## Table of sulfur vacancies with density of states near the Fermi level, defect formation energy and maximum shift of a host atom

For 16 sulfur vacancies I calculated the density of states near the Fermi level, defect formation energy and maximum shift of a host atom with PBE+D3(BJ), using the unnamed plane-wave code, and collected the results in the table below.

```
crystal     crystal structure                                                                defect  DOS within 0.4 eV of the Fermi level (states/eV per atom)  defect formation energy (eV)  max. shift of a host atom (Å)
TiNbS4                  P-6m2                            S vacancy (next to 3 Ti), cell of 23 atoms                                                      0.533                           1.5                          0.747
HfSnSe2S2                P2/m  S vacancy, +0.5% biaxial strain in the (100) plane, cell of 23 atoms                                                      0.173                           1.7                          0.418
HfNbSnS6                 P3m1                             S vacancy (site 1 of 6), cell of 35 atoms                                                      0.265                           1.8                          0.711
Zr2TeS3                  P3m1                             S vacancy (site 1 of 3), cell of 23 atoms                                                      0.454                           2.1                          1.045
Ta2PdSe3S3                 Cm                             S vacancy (site 3 of 3), cell of 26 atoms                                                      0.204                           2.6                          0.272
Nb3SnS8                  Imm2                             S vacancy (site 3 of 4), cell of 23 atoms                                                      0.416                           2.7                          0.468
FeS                    P4/nmm                                           S vacancy, cell of 31 atoms                                                      0.629                           3.0                          0.070
NbWMo2S8                 Imm2                             S vacancy (site 4 of 4), cell of 23 atoms                                                      0.237                           3.3                          0.093
TaWMo2S8                 Imm2                             S vacancy (site 2 of 4), cell of 23 atoms                                                      0.312                           3.5                          0.041
NbMoS4                  P-6m2                            S vacancy (next to 3 Mo), cell of 23 atoms                                                      0.469                           3.6                          0.060
V2W2Te3S5                  Cm                             S vacancy (site 2 of 5), cell of 23 atoms                                                      0.518                           3.6                          0.165
LiTi3S6                 P-3m1                             S vacancy (site 3 of 3), cell of 39 atoms                                                      0.456                           3.9                          0.074
NbWSe2S2                 P3m1                             S vacancy (next to 3 W), cell of 23 atoms                                                      0.436                           3.9                          0.041
HfNbS4                  P-3m1                            S vacancy (next to 3 Hf), cell of 23 atoms                                                      0.518                           4.0                          0.027
HfNb2SnS8                P3m1                             S vacancy (site 2 of 8), cell of 47 atoms                                                      0.424                           4.0                          0.029
Hf2Te2SeS                  Cm                             S vacancy (site 1 of 2), cell of 23 atoms                                                      0.387                           4.6                          0.082
```

There is no clear trend linking defect formation energy and density of states near the Fermi level among the entries here.

For clarity: the defects carry no charge, and the energies assume atoms are exchanged with the pure elements.